Shown below are 10 point defects in crystals that contain sulfur with their change in volume per atom and distance to the site's neighbours. All values were calculated with GFN1-xTB using tblite.

```
crystal,crystal structure,defect,change in volume (%),mean distance to neighbours (Å)
TiMoS4,P-6m2,"Nb-doped, cell of 24 atoms",-2.6,2.4377
Nb3S4,P6_3/m,"Ta-doped, cell of 28 atoms",-0.3,2.5928
W2SeS3,P-3m1,"As-doped, cell of 36 atoms",-1.9,2.5258
W4SeS7,Pm,14.3% P,-2.5,2.4720
WSeS,P-6m2,8.33% Cl,-0.1,2.6576
WMoSe2S2,Pm,25% Cl,1.2,2.7031
WMoSeS3,P3m1,11.1% Bi,2.1,2.6114
MoSeS,R3m,"6.25% Cl, −3% biaxial strain in the (0001) plane",0.7,2.6064
Ti2SeS,Imm2,12.5% Te,3.0,2.8846
ZrMoS4,P-6m2,"Cl-doped, −1.6% biaxial strain in the (0001) plane, cell of 24 atoms",0.6,2.5733
```

Of the crystals in the table, Ti2SeS with 12.5% Te has the largest change in volume per atom at 3.0 %, and Nb-doped TiMoS4 has the smallest, at -2.6 %. On the whole, the change in volume per atom and the distance to the site's neighbours rise together: where the change in volume per atom is larger, the distance to the site's neighbours is mostly larger too. One counterexample is MoSeS with 6.25% Cl, whose change in volume per atom of 0.7 % is larger than that of WSeS with 8.33% Cl (-0.1 %), although its distance to the site's neighbours, 2.6064 Å, is smaller than the 2.6576 Å of WSeS with 8.33% Cl.